## The density and mean nearest-neighbour distance of crystals of space group P-6m2

This table collects 10 crystals of space group P-6m2 together with their density and mean nearest-neighbour distance. The values come from calculations with GFN1-xTB, run in tblite 0.8.0. Unlike the other columns, the mean atomic mass is not calculated from the crystal structure but from the formula alone.

```
crystal	density (g/cm³)	mean atomic mass (u)	mean nearest-neighbour distance (Å)
WMoSe2S2	7.6	83.6	2.487
SiGe2	4.1	57.8	2.473
Ge2Sn	5.4	88.0	2.520
AlB7N8	2.2	13.4	1.482
AlB7As8	4.2	43.9	1.968
TiMoSe2S2	5.5	61.0	2.492
AlB7P8	2.1	21.9	1.906
NbW3S8	7.4	75.1	2.421
GeC3	3.2	27.2	1.717
TaWMo2Se8	8.5	99.0	2.560
```

Crystals with a larger mean nearest-neighbour distance mostly have a higher mean atomic mass as well. Here is one case that does not fit: the mean nearest-neighbour distance is 2.473 Å for SiGe2 and 2.421 Å for NbW3S8, while the mean atomic mass is 57.8 u for SiGe2 and 75.1 u for NbW3S8, so SiGe2 has the lower mean atomic mass of the two.